For 9 point defects in crystals that contain nitrogen, the defect formation energy and maximum shift of a host atom were calculated with PBEsol using VASP. The results are given in the table.

```
crystal     crystal structure                                      defect  defect formation energy (eV)  max. shift of a host atom (Å)
AlN               zinc blende            N interstitial, cell of 55 atoms                           7.9                            0.6
YScAlN3                  P3m1          Al-on-Y antisite, cell of 24 atoms                           1.5                            0.4
Ga3InN4                  P3m1            H interstitial, cell of 33 atoms                           1.4                            0.3
Hf3N4                   Fd-3m            H interstitial, cell of 29 atoms                           0.7                            0.2
ZrTiCN                 P4/mmm                Ti vacancy, cell of 31 atoms                           4.8                            0.2
GaInAsN                  P3m1           Cu interstitial, cell of 37 atoms                           1.5                            0.2
Hf8N5                   P-4m2  Hf vacancy (site 4 of 4), cell of 25 atoms                           1.3                            0.1
Ni3N                   P6_322                 N vacancy, cell of 23 atoms                           0.7                            0.1
Al3GaAs2N2                R3m         Al-on-Ga antisite, cell of 32 atoms                          -0.6                            0.0
```

The defect formation energy tends to increase with the maximum shift of a host atom: crystals whose maximum shift of a host atom is larger mostly have a higher defect formation energy. Compared with the Ti vacancy in ZrTiCN, the H interstitial in Ga3InN4 has a larger maximum shift of a host atom (0.3 Å against 0.2 Å) and nevertheless a lower defect formation energy (1.4 eV against 4.8 eV). The largest maximum shift of a host atom in the table is found for the N interstitial in AlN, with 0.6 Å. The smallest maximum shift of a host atom is that of the Al-on-Ga antisite in Al3GaAs2N2, with 0.0 Å.